The following table summarises calculated maximum atomic spin moment and maximum gap near the Fermi level for 8 point defects in crystals that contain cadmium, obtained with mBJ in VASP 6.6.1. Before these calculations, the structures were relaxed with a different method, PBEsol.

```
crystal    crystal structure                                                                 defect  max. spin moment of an atom (μB)  max. gap near the Fermi level (eV)
In2CdSe4               P-42m      Na-doped, +1% biaxial strain in the (001) plane, cell of 28 atoms                             0.112                                1.73
MgCdSn2O6                 R3                                             In-doped, cell of 40 atoms                             0.130                                3.15
MgCdTe2                  R3m  Ga-doped, +0.75% biaxial strain in the (0001) plane, cell of 28 atoms                             0.252                                1.75
MgZn2CdS4               Amm2                                             Bi-doped, cell of 32 atoms                             0.366                                1.56
Y2CdSe4             I4_1/amd                                             As-doped, cell of 28 atoms                             0.366                                0.44
ZnCd5Se6                  R3                                             Bi-doped, cell of 24 atoms                             0.380                                1.81
MgCd2S3                 P3m1                                             As-doped, cell of 24 atoms                             0.388                                2.20
CdSnO3                  C2/m                                                                16.7% N                             0.747                                0.48
```

At 3.15 eV, the maximum gap near the Fermi level of In-doped MgCdSn2O6 is largest among these crystals, and at 0.44 eV, that of As-doped Y2CdSe4 is smallest. Here the maximum atomic spin moment varies without any evident dependence on the maximum gap near the Fermi level.